**Worked example: outward shift of the neighbours, defect formation energy, maximum shift of a host atom and density of states near the Fermi level of point defects in crystals that contain niobium**

We start from 6 point defects in crystals that contain niobium. For each of them the table gives the outward shift of the neighbours, defect formation energy, maximum shift of a host atom and density of states near the Fermi level, calculated at the r2SCAN+D3(BJ)-ATM level with the unnamed plane-wave code.

```
crystal    crystal structure                                               defect  mean outward shift of neighbours (Å)  defect formation energy (eV)  max. shift of a host atom (Å)  DOS within 0.4 eV of the Fermi level (states/eV per atom)
NbMoSe2S2               P3m1                         Mo vacancy, cell of 23 atoms                                   0.1                         5.511                           0.50                                                      0.517
Ta2Nb3N5               P-6m2            N vacancy (site 3 of 3), cell of 39 atoms                                   0.0                         5.029                           0.02                                                      0.170
NbVN2                    P-6            V vacancy (site 3 of 3), cell of 35 atoms                                   0.1                         4.844                           0.14                                                      0.267
NbN                NiAs type                          N vacancy, cell of 35 atoms                                   0.0                         3.306                           0.03                                                      0.244
Nb15In                 Pm-3m           Nb vacancy (site 2 of 4), cell of 31 atoms                                  −0.1                         2.704                           0.14                                                      1.032
NbSnS4                  P2/m  S vacancy (next to 2 Nb and 1 Sn), cell of 23 atoms                                   0.4                         1.524                           0.51                                                      0.306
```

The density of states near the Fermi level ranges from 0.170 states/eV per atom for the N vacancy in Ta2Nb3N5 to 1.032 states/eV per atom for the Nb vacancy in Nb15In. Crystals with a larger maximum shift of a host atom mostly have a higher density of states near the Fermi level as well, although this is a tendency rather than a strict rule. The S vacancy in NbSnS4 and the Nb vacancy in Nb15In go against this. The maximum shift of a host atom is larger for the S vacancy in NbSnS4 (0.51 Å) than for the Nb vacancy in Nb15In (0.14 Å), whereas the density of states near the Fermi level of the S vacancy in NbSnS4, 0.306 states/eV per atom, is lower than that of the Nb vacancy in Nb15In, 1.032 states/eV per atom.